Below are 11 crystals that contain niobium. Their volume per atom, formation energy and density were computed at the PET-MAD-S 1.6 level with UPET 0.3.1. One column is not a calculated result. The mean atomic mass follows from the formula of each crystal.

```
crystal     structure  volume per atom (Å³)  mean atomic mass (u)  formation energy (eV/atom)  density (g/cm³)
Zr2Ti2NbN5       C2/m                  10.9                    44                      -1.791            6.740
ZrTiNbN3         P3m1                  10.8                    46                      -1.680            7.006
TiNbAl5Mo      P4/mmm                  16.0                    46                      -0.289            4.819
NbC           WC type                  11.7                    52                      -0.342            7.472
Nb2Mo2CN3        P3m1                  10.6                    54                      -0.700            8.475
HfNb3N4         Pm-3m                  11.0                    64                      -1.326            9.680
TaNbC2           P3m1                  11.2                    74                      -0.717           11.016
Nb4Cu3         P6/mmm                  15.3                    80                       0.032            8.716
TaNbC            P3m1                  14.0                    95                      -0.674           11.341
Nb6BiSb          Pm-3                  18.9                   111                      -0.202            9.772
NbW2Mo             Pm                  16.4                   139                      -0.036           14.114
```

The volume per atom ranges from 10.6 Å³ for Nb2Mo2CN3 to 18.9 Å³ for Nb6BiSb. So Nb6BiSb has the largest value, and Nb2Mo2CN3 has the smallest. The volume per atom and the formation energy go roughly hand in hand here. A larger volume per atom generally comes with a higher formation energy. An example against the trend is Zr2Ti2NbN5 compared with Nb2Mo2CN3. With 10.9 Å³ against 10.6 Å³, Zr2Ti2NbN5 has the larger volume per atom. Its formation energy, however, is lower: -1.791 eV/atom against -0.700 eV/atom. Consider only the 4 crystals that contain nitrogen. Their mean volume per atom comes to 10.8 Å³. The remaining crystals give a mean of 14.8 Å³. Compare ZrTiNbN3 and Nb2Mo2CN3. Their volumes per atom are nearly equal, 10.8 Å³ and 10.6 Å³. Their formation energies differ clearly, -1.680 eV/atom against -0.700 eV/atom.